Summary of mean nearest-neighbour distance and density for crystals that contain nitrogen

Below are the mean nearest-neighbour distance and density of 12 crystals that contain nitrogen, as calculated using vdW-DF-cx in SIESTA.

```
crystal           mean nearest-neighbour distance (Å)  density (g/cm³)
Hf5TaN6 (P2/m)                                   2.24            14.07
TiWN2 (Pmm2)                                     2.15            10.98
TaNb4CrN6 (P3m1)                                 2.18             9.21
TaCr5N6 (P-6m2)                                  2.04             8.58
NbN (NiAs type)                                  2.20             8.39
Ta3NbN4O4 (Cm)                                   1.95             7.76
GaIn3N4 (P3m1)                                   2.10             6.52
Ti2NbN3 (Cmcm)                                   2.11             6.47
GaInSbN (Cm)                                     2.22             6.45
Ba3AsN (Pm-3m)                                   2.90             5.40
AlGa2N3 (I-4m2)                                  1.93             5.11
ScAlN2 (P4/mmm)                                  2.16             4.13
```

The mean nearest-neighbour distance and the density do not appear to be related in any consistent way here. TaNb4CrN6 and ScAlN2 are almost level on mean nearest-neighbour distance, at 2.18 Å and 2.16 Å, yet the density is 9.21 g/cm³ for the one and 4.13 g/cm³ for the other. For the 4 entries that contain tantalum, the mean density is 9.91 g/cm³. The remaining entries have a mean of 6.68 g/cm³. The highest density belongs to Hf5TaN6 (14.07 g/cm³) and the lowest to ScAlN2 (4.13 g/cm³).